The density and mean nearest-neighbour distance shown for these 15 crystals that contain molybdenum come from SevenNet-l3i5 calculations run in SevenNet. Unlike the other columns, the mean atomic mass follows directly from the formula.

\begin{tabular}{lrrrr}
\hline
crystal & structure & density (g/cm³) & mean nearest-neighbour distance (Å) & mean atomic mass (u) \\
\hline
HfNbMo2N4 & P3m1 & 10.1 & 2.1528 & 65 \\
WMoC2 & P-6m2 & 12.0 & 2.1926 & 76 \\
TaWMo2 & F-43m & 14.0 & 2.7771 & 139 \\
RuWMoB2 & Cmmm & 11.8 & 2.1589 & 80 \\
AlW2Mo2S8 & Imm2 & 5.9 & 2.3321 & 65 \\
NbMo3 & Fm-3m & 9.6 & 2.7786 & 95 \\
HfMo2C3 & P-3m1 & 10.2 & 2.2107 & 68 \\
NbMoCN & Pmm2 & 8.3 & 2.1569 & 54 \\
CoNiMo2P2 & P-62m & 8.3 & 2.2841 & 62 \\
KCuMoN2 & P-4m2 & 4.5 & 2.2016 & 45 \\
CrMoN2 & P-3m1 & 7.7 & 2.1102 & 44 \\
TaNbMo2P4 & P3m1 & 8.0 & 2.4946 & 74 \\
MnCo2MoP2 & Pmn2\_1 & 7.8 & 2.2687 & 55 \\
ZrCo6Mo & Pmm2 & 9.0 & 2.4599 & 68 \\
WMoN & I-4m2 & 13.3 & 2.0850 & 98 \\
\hline
\end{tabular}

Where the density is higher, the mean atomic mass is usually higher as well. Compared with TaNbMo2P4, HfNbMo2N4 has the higher density (10.1 g/cm³ against 8.0 g/cm³) and still the lower mean atomic mass (65 u against 74 u). Because density is the mean atomic mass divided by the volume per atom, the larger volume per atom of TaNbMo2P4 decides the comparison. It is 15.4 Å³, against 10.7 Å³ for HfNbMo2N4, so TaNbMo2P4 is the less dense of the two in spite of its heavier atoms. Averaged over the 5 crystals that contain tungsten, the density is 11.4 g/cm³, against 8.3 g/cm³ for the rest.